**Calculated minimum direct gap, lattice parameter a and density of crystals of space group P3m1 that contain sulfur**

The following table gives calculated minimum direct gap, lattice parameter a and density for 9 crystals of space group P3m1 that contain sulfur. The calculations used AM05 as implemented in SIESTA. The mean atomic mass is determined by the formula and is independent of the calculations.

\begin{tabular}{lrrrr}
\hline
crystal & minimum direct gap (eV) & a (Å) & density (g/cm³) & mean atomic mass (u) \\
\hline
Mg4Se3S & 2.76 & 4.2208 & 2.923 & 45.8 \\
Mg6Se5S & 2.76 & 4.2353 & 3.013 & 47.7 \\
Zn4SeS3 & 1.75 & 3.8685 & 4.413 & 54.6 \\
Zn2CdS3 & 1.63 & 3.9222 & 4.358 & 56.6 \\
Zn4Se3S & 1.52 & 3.9759 & 4.941 & 66.3 \\
ZnCd2SeS2 & 1.27 & 4.1071 & 4.901 & 72.2 \\
MgPbS2 & 1.76 & 4.1599 & 4.248 & 73.9 \\
Zn5Hg3S8 & 0.68 & 3.9391 & 5.616 & 74.1 \\
Cd2SeS & 0.87 & 4.2529 & 5.137 & 84.0 \\
\hline
\end{tabular}

The lattice parameter a is largest for Cd2SeS, with 4.2529 Å, and smallest for Zn4SeS3, with 3.8685 Å. No consistent trend connects the density with the lattice parameter a in this table. The 5 crystals that contain zinc have a mean lattice parameter a of 3.9626 Å. For the others, the mean is 4.2172 Å.